## Data brief: lattice parameter a, density of states near the Fermi level and density of crystals of space group P6_3/mmc

This brief records the lattice parameter a, density of states near the Fermi level and density calculated for 7 crystals of space group P6_3/mmc. All values came from r2SCAN calculations run in the unnamed code.

| crystal | a (Å) | DOS within 0.2 eV of the Fermi level (states/eV per atom) | density (g/cm³) |
|---|---|---|---|
| Sn | 4.63 | 0.0 | 5.574 |
| NiSi | 3.95 | 0.4 | 4.780 |
| TaPd3 | 5.50 | 0.5 | 13.646 |
| Mn3Pt | 5.18 | 0.5 | 12.824 |
| TaNi3 | 5.09 | 0.5 | 12.373 |
| Ni3Sn | 5.24 | 0.6 | 9.765 |
| TaRu3 | 5.55 | 1.2 | 13.836 |

Of all entries, TaRu3 gave the highest density of states near the Fermi level (1.2 states/eV per atom) and Sn the lowest (0.0 states/eV per atom). The density of states near the Fermi level mostly rose with the lattice parameter a across the table. Sn and NiSi went against this tendency. Sn had the larger lattice parameter a (4.63 Å against 3.95 Å), yet its density of states near the Fermi level (0.0 states/eV per atom) was lower than that of NiSi (0.4 states/eV per atom). For TaPd3 the lattice parameter a was 5.50 Å and the density of states near the Fermi level 0.5 states/eV per atom. For TaRu3 the lattice parameter a was close, at 5.55 Å, but the density of states near the Fermi level was 1.2 states/eV per atom.